## Table of band gaps: crystals of space group Cm

For 9 crystals of space group Cm, GPAW calculations at the HSE06@PBE level give the band gaps shown below. The geometries come from an earlier relaxation with PBE+D3(BJ). The column of mean atomic mass follows directly from each formula.

```
crystal      band gap (eV)  mean atomic mass (u)
W3MoSe4S4            1.223                 90.97
Ga2SbBr              1.018                 85.28
Zr3Se5S              0.961                 77.84
Ga3In3Se4S2          1.212                 77.80
ZnSn7O8              1.294                 64.02
Ga2SeS               1.906                 62.62
MgSnO2               3.303                 43.75
Be2BrCl3             7.362                 34.05
Mg2ZnSi3N6           2.752                 23.52
```

The band gap is mostly smaller where the mean atomic mass is higher. Against this tendency, the mean atomic mass of W3MoSe4S4 exceeds that of Zr3Se5S (90.97 u against 77.84 u), while its band gap is larger: 1.223 eV against 0.961 eV. The 4 crystals that contain sulfur have a mean band gap of 1.325 eV. The others average 3.146 eV. Band gap ranges from 0.961 eV for Zr3Se5S to 7.362 eV for Be2BrCl3.